Outward shift of the neighbours and maximum gap near the Fermi level of point defects in crystals that contain indium

For 9 point defects in crystals that contain indium, the outward shift of the neighbours and maximum gap near the Fermi level were calculated with PBEsol using the unnamed plane-wave code, and the results are collected below.

| crystal | crystal structure | defect | mean outward shift of neighbours (Å) | max. gap near the Fermi level (eV) |
|---|---|---|---|---|
| Al2In3As2P3 | R3m | In vacancy (site 2 of 3), cell of 29 atoms | -0.4 | 0.25 |
| AlGa2In3N6 | Cm | Ga-on-In antisite (site 2 of 3), cell of 36 atoms | -0.2 | 0.72 |
| GaIn3P4 | Amm2 | P vacancy (next to 1 Ga and 3 In), cell of 31 atoms | -0.2 | 0.67 |
| AlInP2 | P3m1 | Al vacancy, cell of 35 atoms | -0.1 | 1.35 |
| InGaZnO4 | R3m | Ga-on-Zn antisite, cell of 28 atoms | -0.1 | 1.25 |
| ScInN2 | C2/m | Sc-on-In antisite, cell of 32 atoms | -0.1 | 1.42 |
| ZnIn2Se4 | I-4 | In-on-Zn antisite, −1% biaxial strain in the (001) plane, cell of 35 atoms | 0.2 | 0.78 |
| AlGaInSb2P | C222_1 | Sb-on-P antisite, cell of 24 atoms | 0.2 | 0.22 |
| GaInCu2O4 | P-3m1 | Ga vacancy, cell of 31 atoms | 0.2 | 0.29 |

In this table, the outward shift of the neighbours and the maximum gap near the Fermi level show no clear relation. The largest maximum gap near the Fermi level belongs to the Sc-on-In antisite in ScInN2, and the smallest to the Sb-on-P antisite in AlGaInSb2P.